### Minimum direct gap and minimum optical phonon frequency of crystals that contain lanthanum, calculated values

The table below gives the minimum direct gap and minimum optical phonon frequency of 17 crystals that contain lanthanum, as calculated with PBE in the unnamed plane-wave code.

| crystal | minimum direct gap (eV) | min. optical phonon at Γ (cm⁻¹) |
|---|---|---|
| LaClO (P4/nmm) | 4.069 | 100.17 |
| LaScAlBiO6 (R3) | 2.831 | 82.40 |
| LaF3 (Pnma) | 6.238 | 76.08 |
| LaInCu2O4 (C2/m) | 1.183 | 70.43 |
| LaAl2BiO6 (P-3m1) | 2.523 | 63.87 |
| La2SbClF2 (P4mm) | 0.242 | 47.21 |
| La2Si2O7 (Fd-3m) | 3.781 | 42.81 |
| La2BiClF2 (P4mm) | 0.234 | 40.05 |
| La4Se3N2 (Pnnm) | 1.458 | 34.04 |
| La4Te3N2 (Pnnm) | 0.716 | 29.45 |
| LaAgO2 (P6_3/mmc) | 2.944 | 27.47 |
| LaGaO3 (R-3c) | 3.474 | 15.74 |
| La4N3F3 (P2/m) | 1.211 | -80.05 |
| LaAl2BiO6 (R32) | 2.781 | -87.64 |
| La2YAl3O9 (P4/mmm) | 3.542 | -92.17 |
| LaLuAl2O6 (R32) | 4.879 | -110.14 |
| KLaTi2O6 (Fm-3m) | 1.771 | -155.72 |

No clear relation between the minimum direct gap and the minimum optical phonon frequency can be discerned in this table.

A negative number among the tabulated phonon frequencies represents an imaginary frequency. It follows that the structure, in the form examined, is not a stable one.